Calculated band gap and surface energy for films that contain selenium

Band gap and surface energy of 8 films that contain selenium, from PBEsol calculations in CP2K 2026.2.

| crystal | crystal structure | film | band gap (eV) | surface energy (J/m²) |
|---|---|---|---|---|
| PdTeSe(11-20) | P3m1 | 3.9 Å | 0.0 | 0.655 |
| GeSb2Te2Se2(10-11) | R-3m | 3.5 Å | 0.0 | 0.469 |
| LaSe(110) | rock salt | 6.4 Å | 0.0 | 0.945 |
| PdSe2(100) | Pa-3 | 9.5 Å | 0.0 | 0.364 |
| ZnHgSe2(10-10) | P6_3mc | 10.8 Å | 0.5 | 0.275 |
| Ga2Se3(0001) | P6_122 | 9.6 Å | 1.1 | 0.152 |
| CdSe(11-20) | wurtzite | 8.6 Å | 1.5 | 0.295 |
| Zn5TeSe2S2(010) | Imm2 | 4.0 Å | 1.9 | 0.339 |

Where band gap is larger, surface energy is mostly lower. For Zn5TeSe2S2(010) the band gap is larger than for ZnHgSe2(10-10) (1.9 eV, 0.5 eV), but the surface energy is higher (0.339 J/m², 0.275 J/m²). LaSe(110) tops the table in surface energy with 0.945 J/m², and Ga2Se3(0001) comes last with 0.152 J/m².